Computed densities of states near the Fermi level of selected crystals of space group P3m1

The following values of the densities of states near the Fermi level refer to 7 crystals of space group P3m1 and were obtained from optB88-vdW calculations performed with CP2K 2026.2. Relaxation of the crystal structures had been carried out beforehand with r2SCAN+rVV10. While the other quantities are calculated, the mean atomic mass is fixed by the chemical formula.

| crystal | mean atomic mass (u) | DOS within 0.2 eV of the Fermi level (states/eV per atom) |
|---|---|---|
| VWSe2S2 | 76.14 | 0.57 |
| HfWSe2S2 | 97.40 | 0.28 |
| WSnTe4 | 135.49 | 0.52 |
| ZrWSe2S2 | 82.85 | 0.31 |
| WSnS4 | 71.80 | 0.23 |
| WSnSe4 | 103.07 | 0.27 |
| TiWSe2S2 | 75.63 | 0.32 |

Comparing the density of states near the Fermi level with the mean atomic mass across the table reveals no evident trend.